For 17 crystals of space group R3 that contain oxygen, the formation energy, effective electron mass, lattice parameter c and mean nearest-neighbour distance were calculated with PBE using SIESTA, and the results are collected in the table below.

| crystal | formation energy (eV/atom) | electron mass (mₑ) | c (Å) | mean nearest-neighbour distance (Å) |
|---|---|---|---|---|
| LuSc2AlO6 | -3.36 | 1.924 | 14.181 | 2.01 |
| NaLiNb2O6 | -2.60 | 1.547 | 13.985 | 1.97 |
| AlBi3O6 | -1.48 | 1.524 | 14.916 | 2.10 |
| KLiNb2O6 | -2.60 | 1.089 | 14.157 | 2.00 |
| LiTa2AgO6 | -2.47 | 1.065 | 13.945 | 2.01 |
| Sc2AlBiO6 | -2.73 | 0.918 | 14.524 | 2.03 |
| Y3AlO6 | -3.37 | 0.520 | 14.368 | 2.06 |
| ScAl2GaO6 | -2.76 | 0.459 | 13.365 | 1.92 |
| MgHf2ZnO6 | -3.04 | 0.437 | 14.367 | 2.05 |
| ScAlGa2O6 | -2.53 | 0.356 | 13.568 | 1.95 |
| ScAlIn2O6 | -2.39 | 0.311 | 14.127 | 2.01 |
| Mg2GeSnO6 | -2.03 | 0.305 | 13.845 | 1.99 |
| ScGa3O6 | -2.21 | 0.300 | 13.853 | 1.98 |
| AlGa3O6 | -2.08 | 0.247 | 13.492 | 1.93 |
| ZnCdSiGeO6 | -1.64 | 0.224 | 12.986 | 1.90 |
| Zn2GeSnO6 | -1.49 | 0.183 | 13.775 | 1.98 |
| Ga3InO6 | -1.69 | 0.171 | 13.900 | 1.99 |

The mean nearest-neighbour distance and the lattice parameter c tend to increase together: crystals with a larger mean nearest-neighbour distance mostly show a larger lattice parameter c. Mg2GeSnO6 departs from this tendency: its mean nearest-neighbour distance is larger than that of NaLiNb2O6 (1.99 Å against 1.97 Å), yet its lattice parameter c is smaller (13.845 Å against 13.985 Å). A mean lattice parameter c of 13.535 Å is found for the 3 crystals that contain germanium, compared with 14.053 Å for the rest of the table. Of the crystals in the table, AlBi3O6 has the largest lattice parameter c (14.916 Å) and ZnCdSiGeO6 the smallest (12.986 Å).

Some of the crystals considered here exist only on paper, and calculations of this kind cannot reveal which of them can be made.